### Outward shift of the neighbours and maximum shift of a host atom of point defects in crystals that contain selenium

For each of 9 point defects in crystals that contain selenium, the outward shift of the neighbours and maximum shift of a host atom were calculated with MACE-MPA-0+D3(BJ) in MACE and entered in the table below.

```json
[
  {"crystal": "Mo4Se7S", "crystal structure": "Cm", "defect": "Mo vacancy (site 3 of 4), cell of 23 atoms", "mean outward shift of neighbours (Å)": -0.13, "max. shift of a host atom (Å)": 0.2},
  {"crystal": "W2SeS3", "crystal structure": "P3m1", "defect": "Se vacancy, cell of 23 atoms", "mean outward shift of neighbours (Å)": -0.05, "max. shift of a host atom (Å)": 0.1},
  {"crystal": "ZrSe2", "crystal structure": "CdI2 type", "defect": "Se-on-Zr antisite, cell of 27 atoms", "mean outward shift of neighbours (Å)": -0.05, "max. shift of a host atom (Å)": 0.0},
  {"crystal": "NaBiTeSe", "crystal structure": "R3m", "defect": "Bi-on-Te antisite, cell of 28 atoms", "mean outward shift of neighbours (Å)": 0.01, "max. shift of a host atom (Å)": 0.1},
  {"crystal": "Ga3InSe2S2", "crystal structure": "P3m1", "defect": "Se-on-S antisite (next to 3 In), cell of 32 atoms", "mean outward shift of neighbours (Å)": 0.02, "max. shift of a host atom (Å)": 0.0},
  {"crystal": "W2Se3S", "crystal structure": "P-3m1", "defect": "Se vacancy (site 1 of 3), cell of 35 atoms", "mean outward shift of neighbours (Å)": 0.03, "max. shift of a host atom (Å)": 0.0},
  {"crystal": "In4Se3S", "crystal structure": "P3m1", "defect": "Se-on-S antisite, cell of 32 atoms", "mean outward shift of neighbours (Å)": 0.05, "max. shift of a host atom (Å)": 0.0},
  {"crystal": "Bi4Se3", "crystal structure": "R-3m", "defect": "Bi vacancy (next to 6 Se), cell of 27 atoms", "mean outward shift of neighbours (Å)": 0.07, "max. shift of a host atom (Å)": 0.3},
  {"crystal": "Hf2Se3S", "crystal structure": "P3m1", "defect": "Se vacancy (site 6 of 6), cell of 35 atoms", "mean outward shift of neighbours (Å)": 0.26, "max. shift of a host atom (Å)": 0.3}
]
```

No clear relation between the maximum shift of a host atom and the outward shift of the neighbours appears in this table. The largest outward shift of the neighbours belongs to the Se vacancy in Hf2Se3S (0.26 Å) and the smallest to the Mo vacancy in Mo4Se7S (-0.13 Å).